# Band gap and ionisation energy for films with (010) faces

Listed: band gap and ionisation energy of 11 films with (010) faces. All values were calculated with rSCAN in VASP. The crystal structures had been relaxed beforehand with r2SCAN.

\begin{tabular}{lrrrr}
\hline
crystal & crystal structure & film & band gap (eV) & ionisation energy (eV) \\
\hline
HfTiO4(010) & P2\_12\_12 & 10.1 Å & 3.159 & 7.099 \\
Si2GeN4(010) & P2\_1/m & 4.4 Å & 0.908 & 6.145 \\
Nb2O5(010) & Pmmn & 19.3 Å & 1.562 & 6.143 \\
Al3Sb2As(010) & Imm2 & 6.4 Å & 0.417 & 5.440 \\
ZnHg2Te3(010) & Imm2 & 6.9 Å & 1.269 & 5.260 \\
Si3Sn(010) & Fmm2 & 9.6 Å, H-capped & 0.944 & 4.696 \\
K4HfCS6(010) & Imm2 & 5.7 Å & 2.175 & 4.224 \\
SrSnS2(010) & P2\_1/c & 17.5 Å & 1.837 & 4.090 \\
KSb2(010) & C2/m & 8.4 Å & 0.446 & 4.052 \\
Y2O3(010) & Pccn & 18.2 Å & 2.382 & 4.031 \\
Sr3P4(010) & Fdd2 & 4.3 Å & 1.575 & 3.361 \\
\hline
\end{tabular}

No tendency linking the band gap to the ionisation energy can be made out from these values. A mean band gap of 2.368 eV is found for the 3 crystals that contain oxygen, against 1.196 eV for the rest.